Using PBE within VASP, we calculated the work function, density of states near the Fermi level and surface energy of 10 films that contain tin. The results are collected in the table.

| crystal | crystal structure | film | work function (eV) | DOS within 0.2 eV of the Fermi level (states/eV per atom) | surface energy (J/m²) |
|---|---|---|---|---|---|
| Ni3Sn2(001) | Pnma | 12.3 Å | 4.57 | 0.67 | 1.117 |
| CuAu3Sn4(100) | C2/m | 11.0 Å | 4.50 | 0.52 | 0.768 |
| AuPdSn2(11-20) | P-3m1 | 8.5 Å | 4.41 | 0.64 | 0.777 |
| GeSn(11-20) | NiAs type | 8.2 Å | 4.36 | 0.58 | 0.474 |
| NiPtSn2(010) | Pnnm | 14.2 Å | 4.25 | 0.52 | 0.951 |
| Ni3Cu2Sn2(001) | C2/m | 14.5 Å | 4.22 | 0.65 | 1.036 |
| PdPtSn8(100) | C222 | 6.5 Å | 4.05 | 0.34 | 0.417 |
| LaNiSnH2(11-20) | P6_3/mmc | 4.4 Å | 3.94 | 0.75 | 0.991 |
| La2Sn(10-10) | P6_3/mmc | 14.7 Å | 3.17 | 1.44 | 0.826 |
| Na6ZnSn2(010) | C2/m | 8.2 Å | 3.14 | 0.40 | 0.387 |

Of all entries, La2Sn(10-10) shows the highest density of states near the Fermi level, 1.44 states/eV per atom, whereas the density of states near the Fermi level of PdPtSn8(100), 0.34 states/eV per atom, is the lowest. With some exceptions, the crystals with a higher density of states near the Fermi level also show a higher surface energy. This tendency is not without exceptions. Although La2Sn(10-10) has the higher density of states near the Fermi level (1.44 states/eV per atom against 0.65 states/eV per atom for Ni3Cu2Sn2(001)), its surface energy of 0.826 J/m² is lower than that of Ni3Cu2Sn2(001), 1.036 J/m². A comparable exception arises for AuPdSn2(11-20) and NiPtSn2(010). The higher density of states near the Fermi level belongs to AuPdSn2(11-20) (0.64 states/eV per atom, compared with 0.52 states/eV per atom for NiPtSn2(010)), but the surface energy of AuPdSn2(11-20), 0.777 J/m², is lower than that of NiPtSn2(010), 0.951 J/m².